Sheets that contain sulfur, calculated mean nearest-neighbour distance and minimum direct gap

Below are 15 sheets that contain sulfur with their mean nearest-neighbour distance and minimum direct gap. All values were calculated with PBE using the unnamed code.

| crystal | mean nearest-neighbour distance (Å) | minimum direct gap (eV) |
|---|---|---|
| AgBiP2S6 | 2.1854 | 2.0 |
| Ti3Se5S | 2.5214 | 0.6 |
| HfS2 | 2.5568 | 2.1 |
| Ti2PtSe3S3 | 2.4614 | 0.2 |
| Ge3SnSe2S2 | 2.5050 | 1.4 |
| Sn2Se3S | 2.6855 | 0.9 |
| Nb2InBiSe4S4 | 2.5075 | 0.4 |
| Zn3SnSe2S2 | 2.4531 | 1.3 |
| NbReSeS3 | 2.4297 | 1.4 |
| W3Se5S | 2.5029 | 1.6 |
| SnPb3Se2S2 | 2.7389 | 1.5 |
| Hf2Se3S3 | 2.4512 | 0.6 |
| MgAu2SiS4 | 2.2446 | 2.0 |
| Zr2PtSe3S3 | 2.5261 | 0.7 |
| PtSn2Se3S3 | 2.5404 | 1.2 |

Minimum direct gap ranges from 0.2 eV for Ti2PtSe3S3 to 2.1 eV for HfS2. In this table, mean nearest-neighbour distance and minimum direct gap show no clear relation. HfS2 (mean nearest-neighbour distance 2.5568 Å) and PtSn2Se3S3 (mean nearest-neighbour distance 2.5404 Å) are close in mean nearest-neighbour distance but differ clearly in minimum direct gap, 2.1 eV against 1.2 eV.